Computed density of states near the Fermi level and change in volume per atom for point defects in crystals that contain silicon

For 16 point defects in crystals that contain silicon, the table gives the density of states near the Fermi level and change in volume per atom obtained from LDA calculations in the unnamed code.

| crystal | crystal structure | defect | DOS within 0.4 eV of the Fermi level (states/eV per atom) | change in volume (%) |
|---|---|---|---|---|
| Si2Ge3C | Imm2 | 6.67% Bi | 0.119 | 2.75 |
| Si4Ge3C | Cm | N-doped, cell of 32 atoms | 0.130 | 0.45 |
| SiGe2Sn | P3m1 | 5.56% As, +2% biaxial strain in the (0001) plane | 0.152 | -0.02 |
| Co3Ni2Si10 | C2/m | Cu-doped, cell of 30 atoms | 0.185 | 0.77 |
| Si6SnC | P-42m | Sb-doped, cell of 32 atoms | 0.226 | 2.24 |
| NiPdSi | P-62m | 11.1% Pt | 0.234 | 0.24 |
| Pt2SiGe | Pmc2_1 | In-doped, cell of 32 atoms | 0.242 | 1.06 |
| Ni4Si3Ge | Pm | As-doped, cell of 32 atoms | 0.287 | 0.23 |
| Zr5Si2C3 | R-3m | Al-doped, cell of 30 atoms | 0.291 | 0.88 |
| WSiC2 | P6_3mc | 25% Bi | 0.319 | 9.66 |
| YIr2Si2 | I4/mmm | Sn-doped, cell of 25 atoms | 0.326 | 2.63 |
| CoSi2 | fluorite | Sn-doped, cell of 24 atoms | 0.344 | 3.28 |
| NbSiC2 | P6_3mc | N-doped, cell of 32 atoms | 0.387 | -0.50 |
| Ti3IrSi4 | Pm | 6.25% Bi | 0.559 | 4.01 |
| Ta2Si | Ibam | 6.25% Nb, −1% biaxial strain in the (100) plane | 0.593 | 0.03 |
| CeIr2Si2 | P4/nmm | Ge-doped, cell of 30 atoms | 1.168 | 0.56 |

The density of states near the Fermi level gives no clear indication of the change in volume per atom here.